The minimum direct gap and mean nearest-neighbour distance of the 8 crystals of two elements in the following table are calculated values, obtained with r2SCAN as implemented in GPAW 26.7.0.

```
crystal            minimum direct gap (eV)  mean nearest-neighbour distance (Å)
Si3Ge5 (P-43m)                         0.8                                2.415
CrSi2 (P6_422)                         0.8                                2.457
Bi2O3 (P-4b2)                          0.9                                2.157
MgS2 (P6_3/mmc)                        1.4                                2.260
LaI3 (Fm-3m)                           1.6                                3.571
TiO2 (rutile)                          2.2                                1.952
SrC2 (C2/c)                            2.9                                1.755
BeO (zinc blende)                      8.3                                1.655
```

In general, a larger mean nearest-neighbour distance goes along with a smaller minimum direct gap in this set. The tendency does not hold for every pair. LaI3 has the larger mean nearest-neighbour distance (3.571 Å against 2.415 Å for Si3Ge5), yet its minimum direct gap of 1.6 eV is larger than that of Si3Ge5, at 0.8 eV.